For 12 crystals that contain niobium I calculated the formation energy and transverse speed of sound with LDA, running the calculations in SIESTA. The table lists the results. The column with the mean atomic mass comes from the formulas, not from the calculations.

```json
[
  {"crystal": "NbP (I4_1md)", "formation energy (eV/atom)": -1.12, "mean atomic mass (u)": 61.94, "transverse speed of sound (km/s)": 4.101},
  {"crystal": "SrNb2PbO6 (Fm-3m)", "formation energy (eV/atom)": -2.97, "mean atomic mass (u)": 57.66, "transverse speed of sound (km/s)": 3.013},
  {"crystal": "Li2TaNbO6 (R3)", "formation energy (eV/atom)": -3.13, "mean atomic mass (u)": 38.37, "transverse speed of sound (km/s)": 3.692},
  {"crystal": "NbIr (P4/mmm)", "formation energy (eV/atom)": -0.55, "mean atomic mass (u)": 142.56, "transverse speed of sound (km/s)": 2.842},
  {"crystal": "TaNbP2 (Imm2)", "formation energy (eV/atom)": -1.08, "mean atomic mass (u)": 83.95, "transverse speed of sound (km/s)": 3.623},
  {"crystal": "NbFeSb (half-Heusler)", "formation energy (eV/atom)": -0.39, "mean atomic mass (u)": 90.17, "transverse speed of sound (km/s)": 3.241},
  {"crystal": "NbNiPt (Imm2)", "formation energy (eV/atom)": -0.53, "mean atomic mass (u)": 115.56, "transverse speed of sound (km/s)": 2.580},
  {"crystal": "KNbO3 (R3m)", "formation energy (eV/atom)": -3.01, "mean atomic mass (u)": 36.00, "transverse speed of sound (km/s)": 3.780},
  {"crystal": "TaNbTe8 (P422)", "formation energy (eV/atom)": -0.29, "mean atomic mass (u)": 129.47, "transverse speed of sound (km/s)": 1.623},
  {"crystal": "NbPbO3 (cubic perovskite)", "formation energy (eV/atom)": -2.43, "mean atomic mass (u)": 69.62, "transverse speed of sound (km/s)": 2.228},
  {"crystal": "TiNbMo2 (C2/m)", "formation energy (eV/atom)": -0.09, "mean atomic mass (u)": 83.17, "transverse speed of sound (km/s)": 2.689},
  {"crystal": "Cs2NbSbO6 (Fm-3m)", "formation energy (eV/atom)": -2.24, "mean atomic mass (u)": 57.65, "transverse speed of sound (km/s)": 4.181}
]
```

Of all the crystals here, Cs2NbSbO6 has the highest transverse speed of sound (4.181 km/s) and TaNbTe8 the lowest transverse speed of sound (1.623 km/s). I see a tendency for crystals with a higher transverse speed of sound to have a lower mean atomic mass, with some exceptions. NbIr has a higher transverse speed of sound than NbPbO3 (2.842 km/s against 2.228 km/s), yet its mean atomic mass is higher (142.56 u against 69.62 u). For Li2TaNbO6 I get a transverse speed of sound of 3.692 km/s and for TaNbP2 one of 3.623 km/s, nearly the same. The mean atomic mass, however, is 38.37 u for Li2TaNbO6 and 83.95 u for TaNbP2. Calculations of this kind do not show whether all of these crystals can be made, and some of them exist only on paper.